Crystals of space group P3m1 that contain selenium: Debye temperature and formation energy

The table lists the Debye temperature and formation energy of 18 crystals of space group P3m1 that contain selenium, calculated with PET-OMAD-S in UPET. Some of these crystals exist only on paper, and calculations of this kind cannot show whether all of them can be made.

```
crystal	elastic Debye temperature (K)	formation energy (eV/atom)
Zn2BeSeS2	365.64	-0.80
Zn2SeS	308.36	-0.74
Zn4Te2SeS	249.63	-0.52
Mg3Zn3Se5S	244.38	-0.94
Pd4Te5Se3	203.88	-0.33
ZnCd2Se3	203.52	-0.58
Mg3Cd3Se5S	197.61	-0.90
Cd2SeS	192.28	-0.59
Mg2Hg2SeS3	190.70	-0.78
Mg3Te2Se	186.49	-0.94
Zn2Cd4Te3Se3	183.37	-0.46
Cd6Te2SeS3	182.58	-0.50
Cd2HgSeS2	179.83	-0.46
Zn3HgTe2Se2	176.03	-0.40
Cd3Hg3SeS5	171.16	-0.40
BeCd2Te2Se	169.73	-0.30
Hg4TeSe2S	136.88	-0.16
Hg4Te2SeS	132.15	-0.14
```

As a rule, a higher formation energy goes with a lower Debye temperature in this table. One exception: Zn4Te2SeS has a higher formation energy than Mg3Te2Se (-0.52 eV/atom against -0.94 eV/atom), while its Debye temperature is higher (249.63 K against 186.49 K). The Debye temperature averages 247.28 K over the 7 crystals that contain zinc and 176.66 K over all others.